Here are 9 point defects in crystals that contain tellurium with their density of states near the Fermi level and maximum shift of a host atom. Every value comes from a PBEsol calculation in GPAW 26.7.0.

```
crystal    crystal structure                                       defect  DOS within 0.4 eV of the Fermi level (states/eV per atom)  max. shift of a host atom (Å)
La8Te                  P-62m  La vacancy (12-fold site), cell of 26 atoms                                                       1.43                            0.2
RhTe               NiAs type                 Rh vacancy, cell of 31 atoms                                                       0.63                            0.1
RhTe2                   Pa-3          Rh-on-Te antisite, cell of 24 atoms                                                       0.63                            0.4
HfTaTe2S2                  –          Hf vacancy, sheet, cell of 35 atoms                                                       0.43                            0.2
InTe               rock salt          In-on-Te antisite, cell of 32 atoms                                                       0.39                            0.1
PtTeSe                  P3m1            Pt interstitial, cell of 28 atoms                                                       0.39                            0.2
In2GeTe4                   –   Ge-on-In antisite, sheet, cell of 28 atoms                                                       0.33                            0.1
CdPbTe2                 R-3m          Cd-on-Te antisite, cell of 28 atoms                                                       0.26                            0.1
LiBTeS                  Pmm2                 Li vacancy, cell of 31 atoms                                                       0.17                            0.4
```

The density of states near the Fermi level spans from the Li vacancy in LiBTeS, at 0.17 states/eV per atom, to the La vacancy in La8Te, at 1.43 states/eV per atom. Knowing the maximum shift of a host atom here tells you little about the density of states near the Fermi level.